Listed below are the density and mean nearest-neighbour distance of 9 crystals that contain oxygen, as calculated with PBE+U+D3(BJ) in the unnamed plane-wave code. The mean atomic mass is taken from the formula of each crystal rather than from the calculations.

\begin{tabular}{lrrr}
\hline
crystal & density (g/cm³) & mean nearest-neighbour distance (Å) & mean atomic mass (u) \\
\hline
Na3AgO2 (R-3m) & 2.984 & 2.09 & 34.8 \\
Mg3Zn2HgO6 (C2) & 5.409 & 2.00 & 41.7 \\
HfTi3O8 (Immm) & 5.616 & 1.97 & 37.5 \\
Zr3TiO8 (Pmm2) & 5.655 & 2.01 & 37.5 \\
GaInCu2O4 (P-3m1) & 6.183 & 1.94 & 47.0 \\
HfTiO4 (I4\_1md) & 6.912 & 1.98 & 48.4 \\
WMoO4 (P-6m2) & 8.260 & 2.04 & 57.3 \\
HfO2 (P4\_2/mnm) & 9.181 & 2.09 & 70.2 \\
AgAu3O2 (R-3m) & 11.413 & 2.08 & 121.8 \\
\hline
\end{tabular}

Crystals with a higher density mostly have a higher mean atomic mass as well. An exception: Zr3TiO8 has a density of 5.655 g/cm³ and Mg3Zn2HgO6 one of 5.409 g/cm³, so the density of Zr3TiO8 is higher. Even so, the mean atomic mass of Zr3TiO8 (37.5 u) is lower than that of Mg3Zn2HgO6 (41.7 u).

The density of Mg3Zn2HgO6 is lower than that of Zr3TiO8, despite its heavier atoms. Its atoms take up more room (12.8 Å³ against 11.0 Å³ per atom), and since density is mean atomic mass divided by volume per atom, this is what decides it. Of all crystals here, Na3AgO2 comes out with the lowest density, 2.984 g/cm³. At the other end is AgAu3O2, with 11.413 g/cm³.